## Point defects in crystals that contain cadmium: calculated maximum shift of a host atom and defect formation energy

This table collects our PET-OMat-S results for the maximum shift of a host atom and defect formation energy of 10 point defects in crystals that contain cadmium. We run all calculations in UPET.

| crystal | crystal structure | defect | max. shift of a host atom (Å) | defect formation energy (eV) |
|---|---|---|---|---|
| MgCd2SeS2 | Cm | Mg interstitial, −2.4% biaxial strain in the (11-20) plane, cell of 25 atoms | 1.734 | 1.47 |
| Zn3Cd2Te4Se | R3m | Te vacancy (site 4 of 4), cell of 29 atoms | 1.313 | 2.84 |
| CdS | rock salt | S interstitial, cell of 33 atoms | 0.979 | 1.49 |
| Cd2HgS3 | I-4m2 | Hg interstitial, +1% biaxial strain in the (001) plane, cell of 31 atoms | 0.879 | 2.19 |
| Mg2ZnCdTe4 | Cm | Te vacancy (next to 3 Mg and 1 Zn), cell of 31 atoms | 0.705 | 3.34 |
| ZnCdO2 | P3m1 | Zn vacancy (site 1 of 2), cell of 31 atoms | 0.271 | 5.47 |
| Mg2CdHgTe4 | Pm | Mg vacancy (site 2 of 2), cell of 31 atoms | 0.258 | 3.26 |
| BeCdSn2As4 | I-42m | Be vacancy, cell of 31 atoms | 0.207 | 1.67 |
| Mg3CdO4 | Pm-3m | Mg vacancy, cell of 31 atoms | 0.187 | 5.62 |
| Cd4Hg2SeS5 | P3m1 | Cd vacancy (site 4 of 4), cell of 35 atoms | 0.169 | 3.54 |

The defect formation energy tends to fall as the maximum shift of a host atom rises: where the maximum shift of a host atom is larger, the defect formation energy is mostly lower. The Te vacancy in Mg2ZnCdTe4 and the Be vacancy in BeCdSn2As4 go against this tendency: the Te vacancy in Mg2ZnCdTe4 has the larger maximum shift of a host atom (0.705 Å against 0.207 Å), yet its defect formation energy is higher, 3.34 eV against 1.67 eV. The defect formation energy is highest for the Mg vacancy in Mg3CdO4, at 5.62 eV, and lowest for the Mg interstitial in MgCd2SeS2, at 1.47 eV.

Defect energies refer to neutral defects, with atoms exchanged with the pure elements.